Results: transverse speed of sound, elastic constant C12, elastic constant C11 and Fermi velocity of crystals of the Cu3Au type

For 6 crystals of the Cu3Au type, we calculated the transverse speed of sound, elastic constant C12, elastic constant C11 and Fermi velocity with revPBE in SIESTA 5.4.2, and the results are collected below.

```
crystal,transverse speed of sound (km/s),C12 (GPa),C11 (GPa),mean Fermi velocity (×10⁵ m/s)
Pd3Pt,1.91,159.6,216,2.53
FePd3,2.55,138.2,218,3.21
InPt3,1.91,158.6,240,3.70
MnPt3,2.16,158.8,268,4.09
NbRh3,3.58,177.8,387,4.96
NbIr3,3.29,214.0,506,5.90
```

The mean transverse speed of sound is 1.99 km/s for the 3 crystals that contain platinum and 3.14 km/s for all the others. Crystals with a higher Fermi velocity mostly show a higher transverse speed of sound as well, with some exceptions. One exception is InPt3 against FePd3: InPt3 has the higher Fermi velocity (3.70 ×10⁵ m/s against 3.21 ×10⁵ m/s), yet its transverse speed of sound is lower, at 1.91 km/s compared with 2.55 km/s.